## Films that contain bismuth: mean nearest-neighbour distance and work function

The mean nearest-neighbour distance and work function below were calculated for 7 films that contain bismuth with PBEsol, using the unnamed plane-wave code.

```
crystal	crystal structure	film	mean nearest-neighbour distance (Å)	work function (eV)
Fe2BiAs3(100)	–	10 Å, Bi at the surface	2.36	4.2
Y2BiO2(101)	I4/mmm	7.4 Å	2.37	2.8
Ga5Bi3P2(110)	–	11 Å, P at the surface	2.54	4.8
Ga5Bi3As2(110)	–	11 Å, As at the surface	2.59	4.5
NiBi(11-20)	NiAs type	10.3 Å	2.59	4.3
GaBi(110)	–	11 Å, Bi at the surface	2.73	4.0
LiMgBi(110)	half-Heusler	11.4 Å	2.79	3.3
```

The work function is largest for Ga5Bi3P2(110), at 4.8 eV, and smallest for Y2BiO2(101), at 2.8 eV. In this table, work function and mean nearest-neighbour distance show no clear relation. For the 3 crystals that contain gallium, the mean work function comes to 4.4 eV. The remaining crystals give 3.6 eV.